Calculations with LDA, run in Quantum ESPRESSO, supply the maximum gap near the Fermi level and maximum atomic spin moment of the 9 point defects in crystals that contain silicon in the table. A prior relaxation with PBEsol supplies the crystal structures for these calculations.

```
crystal    crystal structure                                      defect  max. gap near the Fermi level (eV)  max. spin moment of an atom (μB)
Li2SiO3               Cmc2_1                Si vacancy, cell of 35 atoms                                4.08                              0.52
Zr2HfSiO8                I-4  Zr vacancy (4-fold site), cell of 23 atoms                                3.74                              0.57
Si3N4                  I-43d                                    8.33% In                                3.63                              0.07
SiGeO4                C222_1                  Bi-doped, cell of 24 atoms                                3.16                              0.22
ZrTiSi2O8                 Pm                                     12.5% N                                2.65                              0.49
Si3Ge3N8                  C2  Ge vacancy (site 2 of 2), cell of 27 atoms                                2.27                              0.44
Hf3Si3N8                  R3                  In-doped, cell of 28 atoms                                1.73                              0.33
SiC              zinc blende                 C vacancy, cell of 53 atoms                                1.42                              0.00
SiSn3C4                P-43m                Si vacancy, cell of 31 atoms                                1.34                              0.01
```

The Si vacancy in Li2SiO3 has the largest maximum gap near the Fermi level in the table, 4.08 eV, and the Si vacancy in SiSn3C4 the smallest, 1.34 eV. Crystals with a larger maximum gap near the Fermi level tend to have a larger maximum atomic spin moment as well. Si3N4 with 8.33% In and the Ge vacancy in Si3Ge3N8 run against this trend: Si3N4 with 8.33% In has the larger maximum gap near the Fermi level (3.63 eV against 2.27 eV), yet its maximum atomic spin moment is smaller, 0.07 μB against 0.44 μB.